For 6 crystals that contain cadmium, the effective electron mass, effective hole mass and minimum direct gap were calculated with Quantum ESPRESSO 7.5 at the LDA level and are given in the table. The calculations used crystal structures relaxed with PBE. The column of mean atomic mass is derived from the formula of each crystal rather than calculated. Not all of these crystals are necessarily possible to make, and this is not shown by calculations of this kind. Some exist only on paper.

| crystal | structure | electron mass (mₑ) | hole mass (mₑ) | minimum direct gap (eV) | mean atomic mass (u) |
|---|---|---|---|---|---|
| ZnBeCdS3 | P3m1 | 0.2 | 0.46 | 1.497 | 47 |
| CaZnCdS3 | P3m1 | 0.2 | 0.63 | 1.282 | 52 |
| MgZnCdS3 | P3m1 | 0.2 | 0.43 | 1.376 | 50 |
| MgZn2CdO4 | P3m1 | 0.2 | 0.60 | 0.499 | 41 |
| MgZn2CdTe4 | Cm | 0.1 | 0.18 | 0.874 | 97 |
| ZnCdSeS | Pmm2 | 0.1 | 0.18 | 0.606 | 72 |

Crystals with a larger effective hole mass mostly also have a larger effective electron mass.